### Calculated mean nearest-neighbour distance and density for crystals that contain vanadium

This page collects calculated mean nearest-neighbour distance and density for 10 crystals that contain vanadium. The calculations used SevenNet-0 in SevenNet 0.13.0. Note on the mass column: these values come from the formulas, not from the calculations.

```json
[
  {"crystal": "Ta2VN3", "structure": "P-6m2", "mean atomic mass (u)": 75.81, "mean nearest-neighbour distance (Å)": 2.191, "density (g/cm³)": 12.022},
  {"crystal": "Ta3VMo2C6", "structure": "Pm", "mean atomic mass (u)": 71.48, "mean nearest-neighbour distance (Å)": 2.157, "density (g/cm³)": 11.097},
  {"crystal": "V3Ir", "structure": "Pm-3n", "mean atomic mass (u)": 86.26, "mean nearest-neighbour distance (Å)": 2.463, "density (g/cm³)": 10.455},
  {"crystal": "VCr2Sn", "structure": "Heusler", "mean atomic mass (u)": 68.41, "mean nearest-neighbour distance (Å)": 2.636, "density (g/cm³)": 8.056},
  {"crystal": "V6GeSn", "structure": "Pm-3", "mean atomic mass (u)": 62.12, "mean nearest-neighbour distance (Å)": 2.398, "density (g/cm³)": 7.153},
  {"crystal": "V2Ni2N", "structure": "P4/mmm", "mean atomic mass (u)": 46.66, "mean nearest-neighbour distance (Å)": 2.054, "density (g/cm³)": 7.014},
  {"crystal": "V2Ga5", "structure": "P4/mbm", "mean atomic mass (u)": 64.36, "mean nearest-neighbour distance (Å)": 2.665, "density (g/cm³)": 6.863},
  {"crystal": "Sr3VMnO8", "structure": "R3m", "mean atomic mass (u)": 38.21, "mean nearest-neighbour distance (Å)": 1.898, "density (g/cm³)": 4.359},
  {"crystal": "Na2NbVO6", "structure": "Fm-3m", "mean atomic mass (u)": 28.58, "mean nearest-neighbour distance (Å)": 2.076, "density (g/cm³)": 4.029},
  {"crystal": "V4AlS8", "structure": "F-43m", "mean atomic mass (u)": 37.48, "mean nearest-neighbour distance (Å)": 2.295, "density (g/cm³)": 3.530}
]
```

The density ranges from 3.530 g/cm³ for V4AlS8 to 12.022 g/cm³ for Ta2VN3. Where the mean atomic mass is higher, the density is usually higher too.

Compare V3Ir (mean atomic mass 86.26 u, density 10.455 g/cm³) with Ta2VN3 (mean atomic mass 75.81 u, density 12.022 g/cm³). Here the crystal with the higher mean atomic mass has the lower density. The atoms of V3Ir are heavier than those of Ta2VN3. Even so, V3Ir is less dense. Each atom of V3Ir takes up 13.701 Å³, while each atom of Ta2VN3 takes up 10.471 Å³. The larger volume per atom fully accounts for the lower density.